## Summary of elastic constant C33, Poisson's ratio, density and bulk modulus in crystals of space group P3m1

For 12 crystals of space group P3m1, elastic constant C33, Poisson's ratio, density and bulk modulus were calculated with PET-OMat-S+D3(BJ) in UPET 0.3.1 and are tabulated below.

```
crystal    C33 (GPa)  Poisson's ratio  density (g/cm³)  bulk modulus (GPa)
Al3Ga5Te8      24.31            0.189            5.013                20.3
Al3Ga5Se8      34.14            0.248            4.500                29.5
GaIn3S4        34.76            0.277            4.513                30.0
Ga4TeSeS2      37.70            0.240            4.730                31.1
Al3Ga5S8       39.90            0.243            3.343                35.4
Mo4Te3Se5      55.34            0.218            7.553                50.1
Hg4Te3Se       68.89            0.364            7.767                40.2
Cd2HgSe3       75.85            0.372            6.326                48.7
GaIn2Sb3       81.52            0.308            5.577                44.2
Ga2InAs3      122.78            0.282            5.341                60.2
Ga2AsP        160.31            0.253            4.729                72.7
HfSiC2        347.01            0.397            7.378               170.8
```

HfSiC2 shows the highest Poisson's ratio here (0.397), while Al3Ga5Te8 shows the lowest (0.189). A higher elastic constant C33 mostly goes with a higher Poisson's ratio. This does not hold for Ga2AsP and Hg4Te3Se. Although Ga2AsP has the higher elastic constant C33 (160.31 GPa against 68.89 GPa), its Poisson's ratio of 0.253 is lower than the 0.364 of Hg4Te3Se. The series Al3Ga5S8 0.243, Al3Ga5Se8 0.248, Al3Ga5Te8 0.189 gives a Poisson's ratio that rises at some steps and falls at others. Crystals that contain gallium (8 in all) average 0.255 in Poisson's ratio, against 0.338 for the remaining ones.